**Crystals of four elements: formation energy and volume per atom**

The table lists the formation energy and volume per atom of 6 crystals of four elements. All values were calculated with MACE-MPA-0+D3(BJ) in MACE 0.3.16.

```
crystal           formation energy (eV/atom)  volume per atom (Å³)
MgZn3SeS3 (Amm2)                       -0.97                21.013
Hg4TeSO8 (P2)                          -0.92                18.787
BaTiSO2 (Pmm2)                         -2.69                17.537
CaYGaO4 (I4mm)                         -2.96                12.068
ZrHfSi2O8 (P2)                         -3.13                11.270
YScAl2O6 (R3)                          -3.40                10.689
```

Crystals with a higher formation energy mostly have a larger volume per atom as well. Compare Hg4TeSO8 with MgZn3SeS3. The formation energy is higher for Hg4TeSO8 (-0.92 eV/atom against -0.97 eV/atom). The volume per atom is smaller for Hg4TeSO8 (18.787 Å³ against 21.013 Å³). This runs against the tendency. The mean formation energy is -1.53 eV/atom for the 3 crystals that contain sulfur. It is -3.16 eV/atom for all other crystals.